### Table of electron affinity, ionisation energy and band gap for films that contain indium

For 10 films that contain indium, electron affinity, ionisation energy and band gap were calculated with PBE using the unnamed plane-wave code. The results are given below.

```
crystal	crystal structure	film	electron affinity (eV)	ionisation energy (eV)	band gap (eV)
YScInN3(11-20)	P3m1	6.7 Å	2.91	3.81	0.90
LaInCu2O4(010)	C2/m	5.5 Å	2.96	3.93	0.96
Sc2InN3(10-10)	P-3m1	5.6 Å	3.47	3.95	0.48
GaIn3As4(11-20)	R3m	4.3 Å	3.64	5.15	1.51
In2SbP(11-20)	P3m1	8.9 Å	3.96	4.94	0.98
ScInCdO4(11-20)	R3m	7.0 Å	4.12	5.63	1.51
In2SbAs(100)	P-4m2	15.9 Å	4.34	4.56	0.22
InN(10-10)	wurtzite	6.2 Å	4.55	5.19	0.64
InAs(110)	zinc blende	19.6 Å	4.55	4.82	0.27
InHO2(100)	Pmn2_1	6.7 Å	5.08	6.68	1.60
```

Crystals with a larger electron affinity mostly have a higher ionisation energy as well. In2SbAs(100) and GaIn3As4(11-20) deviate from this tendency. In2SbAs(100) has the larger electron affinity of the two (4.34 eV against 3.64 eV), yet its ionisation energy is lower than that of GaIn3As4(11-20) (4.56 eV against 5.15 eV). Splitting the table into the 3 crystals that contain scandium and the remainder gives mean electron affinities of 3.50 eV and 4.15 eV, respectively.